This exercise uses calculated data for 12 crystals that contain aluminium. The table gives effective hole mass and effective electron mass, obtained with PBE in Quantum ESPRESSO 7.5. The geometries used here come from an earlier relaxation with PBEsol. One column is not a calculated result. The mean atomic mass follows from the formula of each crystal.

```json
[
  {"crystal": "BaHfAl2O6", "structure": "P4/mmm", "mean atomic mass (u)": 46.6, "hole mass (mₑ)": 2.05, "electron mass (mₑ)": 0.5},
  {"crystal": "AlGaIn2O6", "structure": "R3", "mean atomic mass (u)": 42.2, "hole mass (mₑ)": 1.72, "electron mass (mₑ)": 0.2},
  {"crystal": "LaScAl2O6", "structure": "I-42m", "mean atomic mass (u)": 33.4, "hole mass (mₑ)": 1.05, "electron mass (mₑ)": 1.4},
  {"crystal": "Al2GaBN4", "structure": "P3m1", "mean atomic mass (u)": 23.8, "hole mass (mₑ)": 0.78, "electron mass (mₑ)": 0.3},
  {"crystal": "Al2GaN3", "structure": "I4/mmm", "mean atomic mass (u)": 27.6, "hole mass (mₑ)": 0.71, "electron mass (mₑ)": 0.5},
  {"crystal": "Al2GaInN4", "structure": "Pm", "mean atomic mass (u)": 36.8, "hole mass (mₑ)": 0.56, "electron mass (mₑ)": 0.2},
  {"crystal": "InAlN2", "structure": "P3m1", "mean atomic mass (u)": 42.5, "hole mass (mₑ)": 0.43, "electron mass (mₑ)": 0.2},
  {"crystal": "AlBP2", "structure": "P-4m2", "mean atomic mass (u)": 24.9, "hole mass (mₑ)": 0.35, "electron mass (mₑ)": 0.4},
  {"crystal": "AlGaIn2Te6", "structure": "P1", "mean atomic mass (u)": 109.2, "hole mass (mₑ)": 0.32, "electron mass (mₑ)": 0.2},
  {"crystal": "AlGaIn2N4", "structure": "P3m1", "mean atomic mass (u)": 47.8, "hole mass (mₑ)": 0.28, "electron mass (mₑ)": 0.1},
  {"crystal": "AlInP2", "structure": "P-4m2", "mean atomic mass (u)": 50.9, "hole mass (mₑ)": 0.26, "electron mass (mₑ)": 0.2},
  {"crystal": "Al3Sb2As", "structure": "P3m1", "mean atomic mass (u)": 66.6, "hole mass (mₑ)": 0.19, "electron mass (mₑ)": 0.1}
]
```

Next we compare the effective hole mass with the effective electron mass. Crystals with a larger effective hole mass mostly have a larger effective electron mass as well. An example against the trend is AlGaIn2O6 compared with AlBP2. With 1.72 mₑ against 0.35 mₑ, AlGaIn2O6 has the larger effective hole mass. Its effective electron mass, however, is smaller: 0.2 mₑ against 0.4 mₑ. For BaHfAl2O6 the effective hole mass is 2.05 mₑ, the largest value in the table. For Al3Sb2As it is 0.19 mₑ, the smallest value.